**Calculated values of distance to the site's neighbours and change in volume per atom for point defects in crystals that contain tin**

The table below lists the distance to the site's neighbours and change in volume per atom of 12 point defects in crystals that contain tin, as they were calculated with PBE+D3(BJ) in GPAW 26.7.0.

\begin{tabular}{lrrrr}
\hline
crystal & crystal structure & defect & mean distance to neighbours (Å) & change in volume (\%) \\
\hline
TiSnSeS3 & P3m1 & Ga-doped, cell of 24 atoms & 2.469 & -3.9 \\
ZrSnSe2S2 & P2/m & 25\% P & 2.606 & -3.4 \\
BaSnF4 & P4/nmm & Bi-doped, cell of 24 atoms & 2.332 & -2.5 \\
GeSn3Se8 & P-3m1 & Ga-doped, cell of 36 atoms & 2.618 & -2.5 \\
TiSnS4 & P-3m1 & 25\% As & 2.642 & -1.8 \\
ZrTiSn2S8 & P3m1 & 4.17\% P & 2.469 & -1.0 \\
SnSeS & P-3m1 & 12.5\% Ta, −0.8\% biaxial strain in the (0001) plane & 2.547 & -0.2 \\
HfSnSe3S & P3m1 & 16.7\% Br & 2.791 & 0.1 \\
HfSnS4 & P3m1 & 11.1\% Sb & 2.613 & 0.1 \\
SnSe2 & CdI2 type & Sb-doped, cell of 27 atoms & 2.765 & 0.4 \\
GeSn4Se5S5 & P3m1 & 8.33\% Bi & 2.831 & 0.7 \\
PtSnS4 & P2/m & 25\% As, −2.25\% biaxial strain in the (001) plane & 2.702 & 2.8 \\
\hline
\end{tabular}

The change in volume per atom ranged from -3.9 % for Ga-doped TiSnSeS3 to 2.8 % for PtSnS4 with 25% As. As a tendency, the change in volume per atom increased along with the distance to the site's neighbours across the table. This did not hold for Ga-doped GeSn3Se8 and SnSeS with 12.5% Ta. The distance to the site's neighbours of Ga-doped GeSn3Se8 was larger (2.618 Å against 2.547 Å), while its change in volume per atom was smaller (-2.5 % against -0.2 %). The crystals ZrSnSe2S2 with 25% P and HfSnS4 with 11.1% Sb had nearly the same distance to the site's neighbours, 2.606 Å and 2.613 Å, but clearly different values of the change in volume per atom: -3.4 % and 0.1 %.